Calculations with LDA in SIESTA 5.4.2 gave the density and Fermi velocity listed here for 12 crystals that contain cobalt.

<table>
<tr><th>crystal</th><th>structure</th><th>density (g/cm³)</th><th>mean Fermi velocity (×10⁵ m/s)</th></tr>
<tr><td>Co2Ir</td><td>CdI2 type</td><td>14.86</td><td>3.119</td></tr>
<tr><td>CoWSi2</td><td>P4/mmm</td><td>10.23</td><td>4.502</td></tr>
<tr><td>CoSn</td><td>CsCl type</td><td>10.17</td><td>2.391</td></tr>
<tr><td>HfAlCoCu</td><td>Pmm2</td><td>10.00</td><td>3.901</td></tr>
<tr><td>NbCoSb</td><td>half-Heusler</td><td>8.93</td><td>2.226</td></tr>
<tr><td>CoPdSiGe</td><td>P4mm</td><td>8.54</td><td>3.341</td></tr>
<tr><td>LiCo2Ge</td><td>Heusler</td><td>7.94</td><td>3.402</td></tr>
<tr><td>ScZrMnCo</td><td>P4mm</td><td>7.04</td><td>2.517</td></tr>
<tr><td>CoO</td><td>P4_2/mmc</td><td>6.97</td><td>1.671</td></tr>
<tr><td>ScVMnCo</td><td>P4mm</td><td>6.93</td><td>2.455</td></tr>
<tr><td>MnBe2Co</td><td>Heusler</td><td>6.33</td><td>4.866</td></tr>
<tr><td>CaCoO2</td><td>P4/mmm</td><td>5.07</td><td>2.838</td></tr>
</table>

We saw no clear link between the Fermi velocity and the density of these crystals. Of all entries, the Fermi velocity was highest for MnBe2Co (4.866 ×10⁵ m/s) and lowest for CoO (1.671 ×10⁵ m/s).

Densities from LDA are usually slightly too high, since its volumes are slightly smaller than measured.